Calculated mean nearest-neighbour distance and density for crystals of space group P-3m1 that contain magnesium

For 10 crystals of space group P-3m1 that contain magnesium, the mean nearest-neighbour distance and density were obtained from PET-OMAD-S calculations carried out in UPET 0.3.1, and the results are compiled below. Unlike the other quantities, the mean atomic mass is fixed by the chemical formula and requires no calculation.

| crystal | mean nearest-neighbour distance (Å) | density (g/cm³) | mean atomic mass (u) |
|---|---|---|---|
| Mg2AlGaAu4 | 2.69 | 10.94 | 116.6 |
| SrMg2Bi2 | 3.02 | 5.88 | 110.8 |
| Mg3Bi2 | 2.96 | 5.92 | 98.2 |
| Y3Mg2In | 3.19 | 4.57 | 71.7 |
| Mg3Sb2 | 2.87 | 4.09 | 63.3 |
| Mg3As2 | 2.66 | 3.53 | 44.6 |
| MgBe2As2 | 2.38 | 4.06 | 38.4 |
| Mg3P2 | 2.58 | 2.33 | 27.0 |
| MgBe2P2 | 2.29 | 2.46 | 20.9 |
| LiMg2 | 3.09 | 1.42 | 18.5 |

A broad positive correlation between density and mean atomic mass is observed, with a higher density mostly going together with a higher mean atomic mass. This tendency is not followed by Mg3Bi2 and SrMg2Bi2. Although the density of Mg3Bi2 is higher (5.92 g/cm³ against 5.88 g/cm³), its mean atomic mass of 98.2 u is lower than the 110.8 u of SrMg2Bi2.

The density increases monotonically in the series Mg3P2 2.33 g/cm³, Mg3As2 3.53 g/cm³, Mg3Sb2 4.09 g/cm³, Mg3Bi2 5.92 g/cm³, which differs only in one element taken from successive periods of the same group. With 10.94 g/cm³, the density of Mg2AlGaAu4 is the highest in the set. The lowest density, 1.42 g/cm³, is calculated for LiMg2.